## Calculated shear modulus, elastic constant C33 and Poisson's ratio for crystals of three elements

Calculations with MACE-MPA-0 in MACE 0.3.16 give the shear modulus, elastic constant C33 and Poisson's ratio shown here. The set holds 7 crystals of three elements.

```
crystal            shear modulus (GPa)  C33 (GPa)  Poisson's ratio
HfCrC2 (P4/mmm)                  153.8        498             0.21
Sc3InO6 (R3)                      76.4        246             0.30
MgZnO2 (P3m1)                     43.4        174             0.35
AlCu2Pt (I-4m2)                   52.0        182             0.35
AlTlNi2 (P4/mmm)                  40.6        167             0.36
Mn3CdSe4 (P3m1)                   13.4         57             0.36
MnPtGe (P4_2/mmc)                 24.5        175             0.41
```

MnPtGe has the highest Poisson's ratio in the table, at 0.41. HfCrC2 has the lowest Poisson's ratio, at 0.21. Poisson's ratio and shear modulus tend to move in opposite directions. Where the Poisson's ratio is higher, the shear modulus is mostly lower. One exception is MnPtGe compared with Mn3CdSe4. The Poisson's ratio of MnPtGe is higher (0.41 against 0.36). Its shear modulus, 24.5 GPa, is still higher than the 13.4 GPa of Mn3CdSe4.